## Mean nearest-neighbour distance, shear modulus and effective electron mass across crystals that contain tin

Each row is one of 8 crystals that contain tin, with its calculated mean nearest-neighbour distance, shear modulus and effective electron mass. The method was PBE, and the program was the unnamed code.

| crystal | mean nearest-neighbour distance (Å) | shear modulus (GPa) | electron mass (mₑ) |
|---|---|---|---|
| SiSn3C4 (P-43m) | 2.0342 | 100 | 2.27 |
| Ba2SrZr2SnO9 (Cmmm) | 2.2526 | 87 | 0.77 |
| HfSi2SnO8 (I-4m2) | 1.7242 | 92 | 0.41 |
| HfSiGeSnO8 (Cmm2) | 1.8835 | 114 | 0.31 |
| Zn2SiSnO6 (Cm) | 1.8860 | 37 | 0.29 |
| Mg3ZnSn2O8 (R-3m) | 2.0266 | 61 | 0.24 |
| CaSn2PbO6 (P4/mmm) | 2.2062 | 80 | 0.23 |
| SiGe3Sn2N8 (Pm) | 1.8515 | 57 | 0.21 |

Where the shear modulus is higher, the effective electron mass is mostly larger too. Compare HfSiGeSnO8 with Ba2SrZr2SnO9. The shear modulus is 114 GPa for HfSiGeSnO8 and 87 GPa for Ba2SrZr2SnO9. The effective electron mass is 0.31 mₑ and 0.77 mₑ. So HfSiGeSnO8 has the higher shear modulus and yet the smaller effective electron mass. The shear modulus ranges from 37 GPa for Zn2SiSnO6 to 114 GPa for HfSiGeSnO8.

Not every crystal here is known to be makeable. Calculations of this kind cannot tell, and some exist only on paper.